### Calculated shear modulus, volume per atom and Poisson's ratio of crystals of four elements

Listed here are 14 crystals of four elements together with their shear modulus, volume per atom and Poisson's ratio, which were computed with PET-MAD-S 1.6 using UPET.

\begin{tabular}{lrrr}
\hline
crystal & shear modulus (GPa) & volume per atom (Å³) & Poisson's ratio \\
\hline
Al3InB2N6 (P3m1) & 54 & 9.76 & 0.38 \\
LaLuV2O8 (I-4m2) & 39 & 13.95 & 0.35 \\
Mg4TeSe2S (I-42m) & 18 & 27.03 & 0.33 \\
YAl3Ga2N6 (Cm) & 84 & 11.86 & 0.30 \\
CsYCdN2 (P-4m2) & 20 & 24.94 & 0.29 \\
Al3In3Sb5P (P3m1) & 24 & 30.53 & 0.29 \\
Zr3TiPt4Si4 (Pm) & 84 & 16.00 & 0.29 \\
GaIn4As3P2 (Imm2) & 30 & 26.19 & 0.29 \\
Li3TlTe2Se (P4/mmm) & 15 & 28.78 & 0.29 \\
Cs2ScAgCl6 (P4/mmm) & 13 & 29.65 & 0.26 \\
Si4Ge5Sn2C (Cm) & 44 & 21.35 & 0.26 \\
ZrWMo2N4 (P2/m) & 174 & 10.57 & 0.25 \\
Zr4Hf3C2N5 (I4mm) & 141 & 12.20 & 0.23 \\
Sc6Al3InN10 (Pm) & 152 & 10.51 & 0.21 \\
\hline
\end{tabular}

The volume per atom and the shear modulus tend to move in opposite directions: where the volume per atom is larger, the shear modulus is mostly lower. Zr4Hf3C2N5 and Al3InB2N6 go against this: Zr4Hf3C2N5 has the larger volume per atom of the two (12.20 Å³ against 9.76 Å³), yet its shear modulus is higher (141 GPa against 54 GPa). The 3 crystals that contain zirconium have a mean shear modulus of 133 GPa, while the remaining ones average 45 GPa. Of all the crystals in the table, ZrWMo2N4 shows the highest shear modulus (174 GPa) and Cs2ScAgCl6 the lowest (13 GPa).